**Minimum direct gaps, crystals of space group C2/c**

Calculated with LDA in SIESTA 5.4.2: minimum direct gaps for 9 crystals of space group C2/c. Relaxation of the structures was done earlier, with r2SCAN. The mean atomic mass column comes from the formula, not from the calculations.

| crystal | mean atomic mass (u) | minimum direct gap (eV) |
|---|---|---|
| KFeSe2 | 63 | 0.53 |
| YIn2N3 | 60 | 1.01 |
| YGa2N3 | 45 | 1.64 |
| SiO2 | 20 | 5.96 |
| YAl2N3 | 31 | 2.01 |
| Ge2SnO6 | 40 | 2.20 |
| CaC2 | 21 | 2.53 |
| LiNbO3 | 30 | 3.57 |
| BiO2 | 80 | 1.17 |

Crystals with a higher mean atomic mass mostly have a smaller minimum direct gap, with some exceptions. Compare Ge2SnO6 and YAl2N3. Ge2SnO6 has a higher mean atomic mass (40 u vs 31 u), but its minimum direct gap is larger: 2.20 eV vs 2.01 eV. Minimum direct gap is largest for SiO2 (5.96 eV) and smallest for KFeSe2 (0.53 eV). For the 4 crystals that contain oxygen, mean minimum direct gap is 3.23 eV. For all others it is 1.54 eV. In the series YAl2N3 2.01 eV, YGa2N3 1.64 eV, YIn2N3 1.01 eV, one element moves down its group and minimum direct gap decreases at every step.